Films that contain chlorine and their band gap and electron affinity

This table presents the band gap and electron affinity of 8 films that contain chlorine. The values were computed with revTPSS using VASP. The crystal structures used in these calculations had previously been relaxed with PBEsol.

| crystal | crystal structure | film | band gap (eV) | electron affinity (eV) |
|---|---|---|---|---|
| LiCl(001) | rock salt | 10.1 Å | 6.22 | 0.9 |
| Cs2TiCl6(111) | Fm-3m | 17.6 Å | 2.46 | 4.2 |
| Cs2TiBr2Cl4(110) | Imm2 | 18.0 Å | 1.87 | 4.3 |
| Mg2BrCl3(11-20) | P-6m2 | 10.8 Å | 3.44 | 3.3 |
| BaHCl(100) | P4/nmm | 10.9 Å | 3.72 | 1.0 |
| Cs2TeCl6(111) | Fm-3m | 18.1 Å | 2.77 | 3.2 |
| CsCl(110) | CsCl type | 8.6 Å | 4.66 | 0.8 |
| NaClO3(001) | P2_1/m | 6.2 Å | 5.69 | 1.1 |

At the upper end of the range of band gaps stands LiCl(001) with 6.22 eV, and at the lower end Cs2TiBr2Cl4(110) with 1.87 eV. A larger band gap is usually accompanied by a smaller electron affinity in this table. Not every crystal fits. LiCl(001) has a larger band gap than CsCl(110) (6.22 eV against 4.66 eV), but a larger electron affinity (0.9 eV against 0.8 eV).